Crystals of three elements: computed band gap, bulk modulus and volume per atom

Calculations with LDA, carried out in CP2K, give the band gap, bulk modulus and volume per atom of the 12 crystals of three elements listed below. The mean atomic mass follows from the chemical formula alone and is not a result of the calculations.

| crystal | structure | band gap (eV) | bulk modulus (GPa) | mean atomic mass (u) | volume per atom (Å³) |
|---|---|---|---|---|---|
| InTlN2 | Cm | 0.00 | 127 | 86.8 | 16.2 |
| NaGaTe2 | I4/mcm | 0.00 | 29 | 87.0 | 27.1 |
| HgCdTe2 | P3m1 | 0.00 | 45 | 142.1 | 33.8 |
| Ge3Se2S | Immm | 0.00 | 72 | 68.0 | 20.2 |
| YScAs2 | P4/mmm | 0.00 | 92 | 70.9 | 21.3 |
| ZnSnSe2 | R3m | 0.23 | 32 | 85.5 | 25.6 |
| GeSnS2 | Pm | 0.33 | 47 | 63.9 | 20.8 |
| MgGeN2 | P3m1 | 0.37 | 144 | 31.2 | 11.7 |
| B2PN | P-4m2 | 0.46 | 237 | 16.7 | 8.4 |
| Si3SnC2 | P321 | 1.00 | 144 | 37.8 | 14.1 |
| MgSiN2 | P3m1 | 1.81 | 162 | 20.1 | 10.7 |
| CaHgO2 | R-3m | 2.31 | 83 | 68.2 | 16.5 |

B2PN has the highest bulk modulus in the table, 237 GPa, and NaGaTe2 the lowest bulk modulus, 29 GPa. On the whole, a higher bulk modulus goes with a smaller volume per atom in this table. Against this trend, YScAs2 has a higher bulk modulus than Ge3Se2S (92 GPa and 72 GPa), but a volume per atom that is larger, 21.3 Å³ as opposed to 20.2 Å³. Taken on their own, the 4 crystals that contain nitrogen give a mean bulk modulus of 168 GPa, against 68 GPa for the rest.